For 11 crystals of space group P6_3/mmc that contain sulfur, the mean nearest-neighbour distance, elastic constant C12 and elastic constant C33 were calculated with PET-OMAD-S using UPET 0.3.1, and the results are collected in the following table. The mean atomic mass listed in the table is obtained from the formula, not from the calculations.

```
crystal  mean atomic mass (u)  mean nearest-neighbour distance (Å)  C12 (GPa)  C33 (GPa)
BaSnS3                   70.4                               2.7219         26     100.63
ScInS2                   56.0                               2.6936         29     111.32
BaNbS3                   65.3                               2.6579         33     146.37
BaTaS3                   82.9                               2.6562         32     135.05
KNbS2                    49.0                               2.6350         61     160.20
Sn2CS                    70.4                               2.5317         56     209.79
LiNbS2                   41.0                               2.4905         61     124.11
GaInS3                   56.1                               2.4493         79     130.38
NaLiS2                   23.5                               2.4249         24      65.59
AlInS3                   47.6                               2.4181         83     151.80
Hf2SN2                   83.4                               2.2345        165     270.21
```

On the whole, the elastic constant C33 follows the elastic constant C12, with crystals of higher elastic constant C12 mostly showing a higher elastic constant C33. Comparing GaInS3 with Sn2CS shows a departure from the tendency: GaInS3 has the higher elastic constant C12 (79 GPa versus 56 GPa) but the lower elastic constant C33 (130.38 GPa versus 209.79 GPa).